## Crystals of space group P4/mmm and their calculated shear modulus, elastic constant C13 and elastic constant C44

Listed below are the shear modulus, elastic constant C13 and elastic constant C44 of 19 crystals of space group P4/mmm, as calculated in MACE 0.3.16 with MACE-MPA-0. Calculations of this kind do not establish whether all of these crystals can be synthesised, and some of them exist only on paper.

| crystal | shear modulus (GPa) | C13 (GPa) | C44 (GPa) |
|---|---|---|---|
| TiCo6W | 126 | 156.63 | 155.7 |
| DyYN2 | 120 | 82.75 | 123.1 |
| ZrNbN2 | 95 | 171.89 | 58.4 |
| VFe3N | 87 | 131.30 | 73.2 |
| HfSnPb2O6 | 79 | 94.68 | 70.7 |
| Al2Ru | 73 | 79.09 | 81.3 |
| Mg2TaPt3 | 71 | 118.05 | 92.1 |
| BaSrTa2O6 | 71 | 95.67 | 51.8 |
| Ba4ScTa2SbO12 | 70 | 64.45 | 61.2 |
| SrCaNb2O6 | 68 | 93.85 | 41.5 |
| SrCaCu2O4 | 63 | 36.42 | 39.6 |
| TiAlCu2 | 56 | 123.69 | 96.7 |
| PtRuW6 | 40 | 258.37 | 51.0 |
| SrZrTeO2 | 36 | 25.68 | 12.2 |
| BaPbO2 | 35 | 49.54 | 33.5 |
| BaSrCuTeO2 | 32 | 28.35 | 26.2 |
| ErBi2ClO4 | 31 | 33.31 | 13.4 |
| V8CN | 27 | 173.16 | 15.4 |
| Sc2PI3 | 25 | 7.84 | 16.1 |

A tendency can be observed for the elastic constant C44 to be higher in crystals whose shear modulus is higher, though not without exceptions. Compared with TiAlCu2, ZrNbN2 has the higher shear modulus (95 GPa against 56 GPa) and nevertheless the lower elastic constant C44 (58.4 GPa against 96.7 GPa), contrary to the tendency. The shear modulus ranges from 25 GPa for Sc2PI3 to 126 GPa for TiCo6W.